## Maximum shift of a host atom, defect formation energy and outward shift of the neighbours calculated for point defects in crystals that contain titanium

Here we turn to 18 point defects in crystals that contain titanium, whose maximum shift of a host atom, defect formation energy and outward shift of the neighbours were calculated with LDA. All calculations were made in VASP, and the table below sets out the results.

```
crystal     crystal structure                                               defect  max. shift of a host atom (Å)  defect formation energy (eV)  mean outward shift of neighbours (Å)
PbTiO3                   P4mm                         Pb vacancy, cell of 29 atoms                          0.544                           4.3                                   0.2
Mg2TiGeO6                  R3                         Ge vacancy, cell of 39 atoms                          0.304                          11.5                                   0.2
TiO2                     Pbcn                          O vacancy, cell of 23 atoms                          0.248                           0.8                                   0.1
SrMg4Ti                 P-6m2                  Mg-on-Ti antisite, cell of 36 atoms                          0.230                          -0.9                                   0.2
TiNiSi2                P4/mmm                  Si-on-Ni antisite, cell of 32 atoms                          0.196                           1.0                                   0.1
ZrTiPb2O6                P4mm           Pb vacancy (site 1 of 2), cell of 29 atoms                          0.189                           4.7                                   0.1
TiMnPd2Sb2                R3m                  Pd-on-Ti antisite, cell of 24 atoms                          0.137                           1.2                                   0.1
SrTiO3       cubic perovskite                         Ti vacancy, cell of 39 atoms                          0.127                          15.8                                   0.1
Sr3ZrTi2O9              P-3m1           Sr vacancy (site 2 of 2), cell of 29 atoms                          0.115                           9.3                                   0.1
ZrTiN                  Pmn2_1                          N vacancy, cell of 23 atoms                          0.100                           5.1                                   0.0
ZrHfTiN3                 P3m1  N vacancy (next to 3 Ti and 3 Zr), cell of 23 atoms                          0.098                           3.7                                   0.1
HfTiN2                 P4/mmm                         Ti vacancy, cell of 31 atoms                          0.093                           3.2                                   0.1
TiMoN2                  P-6m2                         Ti vacancy, cell of 35 atoms                          0.087                           3.0                                   0.1
Ti3NbC4                  R-3m           C vacancy (next to 6 Ti), cell of 31 atoms                          0.087                           0.9                                   0.1
Ti3CN2                 P2_1/m   Ti vacancy (next to 2 C and 4 N), cell of 23 atoms                          0.084                           5.8                                   0.1
Ti4NbIr2Re               R-3m                         Re vacancy, cell of 31 atoms                          0.064                           2.0                                   0.0
TiNbCo4                 F-43m                  Ti-on-Nb antisite, cell of 24 atoms                          0.032                          -0.5                                   0.0
Ti4ZnSnN2               P-6m2                  Zn-on-Sn antisite, cell of 32 atoms                          0.029                          -0.5                                   0.0
```

As a broad tendency, the crystals with the larger maximum shift of a host atom are also those with the larger outward shift of the neighbours, but the tendency admits exceptions. The N vacancy in ZrTiN is an exception: its maximum shift of a host atom is larger than that of the Ti vacancy in Ti3CN2 (0.100 Å against 0.084 Å), yet its outward shift of the neighbours is smaller, 0.0 Å against 0.1 Å. The maximum shift of a host atom spans a range from 0.029 Å for the Zn-on-Sn antisite in Ti4ZnSnN2 up to 0.544 Å for the Pb vacancy in PbTiO3.

The defect energies assume neutral defects, with atoms exchanged with the pure elements.